Films with (110) faces: electron affinity, band gap and ionisation energy

The table lists 10 films with (110) faces with their electron affinity, band gap and ionisation energy. We calculate all values with PBE+D3 in GPAW 26.7.0. The geometries are those relaxed with PBEsol, not with the method used for the values.

| crystal | crystal structure | film | electron affinity (eV) | band gap (eV) | ionisation energy (eV) |
|---|---|---|---|---|---|
| CdTe(110) | zinc blende | 13.8 Å | 4.0 | 1.3 | 5.23 |
| MgCdSe2(110) | I-42d | 4.2 Å | 3.6 | 2.5 | 6.05 |
| LiCl(110) | rock salt | 5.4 Å | 1.4 | 4.6 | 5.95 |
| HgS(110) | zinc blende | 18.7 Å | 5.2 | 0.3 | 5.49 |
| ZnSe(110) | – | 12 Å, Se at the surface | 3.8 | 1.8 | 5.64 |
| CdO(110) | zinc blende | 10.8 Å | 5.3 | 0.4 | 5.71 |
| AlAs(110) | zinc blende | 6.0 Å | 5.1 | 0.3 | 5.34 |
| SnC(110) | zinc blende | 8.9 Å, H-capped | 2.7 | 1.8 | 4.52 |
| InAs(110) | zinc blende | 8.6 Å | 4.0 | 0.9 | 4.89 |
| Cd2SeS(110) | P4/mmm | 5.5 Å | 4.6 | 0.8 | 5.34 |

The electron affinity and the band gap tend to move in opposite directions. A larger electron affinity usually goes with a smaller band gap. AlAs(110) has an electron affinity of 5.1 eV and a band gap of 0.3 eV. CdO(110) has a larger electron affinity, 5.3 eV. Its band gap, 0.4 eV, is nonetheless larger. This pair goes against the trend.